For 10 crystals of space group Fm-3m that contain nickel, minimum optical phonon frequency, maximum zone-centre phonon frequency without LO shift and volume per atom were computed using EAM in LAMMPS 22 Jul 2025, and the results are collected below.

```
crystal  min. optical phonon at Γ (cm⁻¹)  max. phonon at Γ, no LO shift (cm⁻¹)  volume per atom (Å³)
NiAu7                                 42                                 136.7                16.317
FeNi6Pt                               90                                 312.8                11.069
Ni7Au                                 93                                 289.6                11.633
CoNi6Pt                               98                                 311.6                11.129
Ni7Pd                                111                                 314.0                11.476
FeNi7                                127                                 318.6                10.976
NiCu3                                178                                 227.1                12.392
NiW3                                 179                                 208.5                15.099
TaNi3                                186                                 254.5                12.106
AlNi3                                227                                 352.9                10.641
```

In general, the volume per atom falls as the maximum zone-centre phonon frequency without LO shift rises, with a few departures. Compare Ni7Pd with FeNi6Pt. The maximum zone-centre phonon frequency without LO shift of Ni7Pd is 314.0 cm⁻¹, that of FeNi6Pt 312.8 cm⁻¹, and yet the volume per atom of Ni7Pd (11.476 Å³) is larger than that of FeNi6Pt (11.069 Å³). The volume per atom ranges from 10.641 Å³ for AlNi3 to 16.317 Å³ for NiAu7.